## Computed ionisation energy and band gap for films that contain arsenic

For 8 films that contain arsenic, the ionisation energy and band gap were calculated with PBE+D3(BJ) in PySCF 2.15.1 and are given in the table. The geometries used here come from an earlier relaxation with PBEsol.

```
crystal          crystal structure                    film  ionisation energy (eV)  band gap (eV)
In3SbAsP(11-20)               P3m1                   8.7 Å                     4.8           0.93
In2SbAs(110)                     –  9 Å, Sb at the surface                     4.4           0.65
AsP(11-20)                     R3m                   5.4 Å                     4.9           0.34
In2AsP(110)                      –   9 Å, P at the surface                     5.2           0.94
InAs(110)                        –  9 Å, As at the surface                     4.9           0.89
Al2AsP(010)                 Pmc2_1                  20.4 Å                     5.3           1.42
In2AsN(110)                      –   9 Å, N at the surface                     4.8           0.16
Al2B3As5(11-20)                R3m                   3.6 Å                     5.3           1.51
```

Crystals with a higher ionisation energy tend to have a larger band gap. The tendency does not hold for AsP(11-20) and In3SbAsP(11-20). Although AsP(11-20) has a higher ionisation energy, 4.9 eV against 4.8 eV, its band gap of 0.34 eV is smaller than the 0.93 eV of In3SbAsP(11-20). Of all entries, Al2B3As5(11-20) has the largest band gap (1.51 eV) and In2AsN(110) the smallest band gap (0.16 eV).